Calculations with r2SCAN, performed in the unnamed plane-wave code, yield the volume per atom, density and formation energy of the 11 crystals of space group P-3m1 that contain palladium listed below.

\begin{tabular}{lrrr}
\hline
crystal & volume per atom (Å³) & density (g/cm³) & formation energy (eV/atom) \\
\hline
InAuPd2 & 17.26 & 12.6 & -0.25 \\
TiPdTe4 & 27.70 & 6.6 & -0.55 \\
In2Au2Pd & 20.50 & 11.8 & -0.28 \\
CuPd5Sn6 & 19.85 & 9.1 & -0.41 \\
ZrPdTe4 & 29.25 & 6.7 & -0.68 \\
PdPtTe4 & 25.47 & 8.8 & -0.38 \\
ThHf3Pd12 & 16.45 & 12.9 & -0.88 \\
CuPdSn2 & 19.33 & 8.7 & -0.25 \\
AgPdSn2 & 21.54 & 8.7 & -0.21 \\
Th3HfPd12 & 17.79 & 12.6 & -0.93 \\
HfPdTe4 & 29.79 & 7.4 & -0.64 \\
\hline
\end{tabular}

Crystals with a larger volume per atom tend to have a lower density. Of In2Au2Pd and CuPdSn2, it is In2Au2Pd that has the larger volume per atom (20.50 Å³, against 19.33 Å³ for CuPdSn2). Its density, however, is higher: 11.8 g/cm³ against 8.7 g/cm³. The atoms of In2Au2Pd are on average heavier than those of CuPdSn2, at 146.0 u against 101.8 u. This is the reason why In2Au2Pd is denser despite its larger volume per atom.